## Table of band gap and volume per atom for crystals of three elements

For 6 crystals of three elements I computed band gap and volume per atom at the PBEsol level in VASP. The table gives the values. I did not calculate the mean atomic mass. It is taken from the formula of each crystal.

```
crystal,structure,band gap (eV),volume per atom (Å³),mean atomic mass (u)
Y3As2P,Immm,0.0,23.164,74.59
ScVCu2,P4/mmm,0.0,14.578,55.75
ZnSnBi2,R3m,0.0,33.767,150.51
CoCuO2,R-3m,0.4,9.661,38.62
LiInS2,P3m1,0.6,22.389,46.47
MgCdTe2,P-4m2,1.4,33.794,97.98
```

Within this set, the band gap does not follow the mean atomic mass in any recognizable manner.